Calculations with MACE-MPA-0 in MACE supplied the elastic constant C12, elastic constant C33 and density of the 7 crystals of space group P-6 shown in the table.

```
crystal      C12 (GPa)  C33 (GPa)  density (g/cm³)
Hf3Co3SiGe2        112     261.72             10.9
TaNb5C6            216     503.05              8.0
Zr3Co3SiGe2        112     250.68              7.5
Ti3Co3SiGe2        124     249.67              6.7
Si3Pb3N8            49     185.64              6.7
Ge3Sn3P2N6         111     176.14              4.8
Zr3Si3N8           101     221.47              4.1
```

Crystals with a higher elastic constant C33 generally have a higher density as well. TaNb5C6 has a higher elastic constant C33 than Hf3Co3SiGe2 (503.05 GPa against 261.72 GPa), yet its density is lower, at 8.0 g/cm³ against 10.9 g/cm³. The density increases steadily down the group in the series Ti3Co3SiGe2 6.7 g/cm³, Zr3Co3SiGe2 7.5 g/cm³, Hf3Co3SiGe2 10.9 g/cm³.